# Band gaps for crystals of space group P-4m2 that contain sulfur

This page gathers band gaps for 8 crystals of space group P-4m2 that contain sulfur. None of these numbers are measured. They come from HSE06@PBE calculations run in GPAW 26.7.0. The geometries come from an earlier relaxation with r2SCAN. The mean atomic mass does not come out of the calculations but follows from the chemical formula.

```
crystal      mean atomic mass (u)  band gap (eV)
Mg3Zn3Se4S2                 54.09            3.0
Zn2SeS                      60.45            2.7
CdZnS2                      60.48            2.4
Zn6Te5S                     88.53            2.0
Zr3HfS8                     59.05            1.9
CdPbS2                      95.93            1.8
Cd6Te5S                    112.04            1.3
InAgS2                      71.70            1.2
```

On the whole, a higher mean atomic mass goes with a smaller band gap in this table. Expect some exceptions. Compare CdZnS2 with Zr3HfS8: CdZnS2 has a higher mean atomic mass (60.48 u versus 59.05 u), and still its band gap of 2.4 eV is larger than the 1.9 eV of Zr3HfS8. The band gap ranges from 1.2 eV for InAgS2 up to 3.0 eV for Mg3Zn3Se4S2. The mean band gap is 2.5 eV for the 4 crystals that contain zinc and 1.6 eV for all others.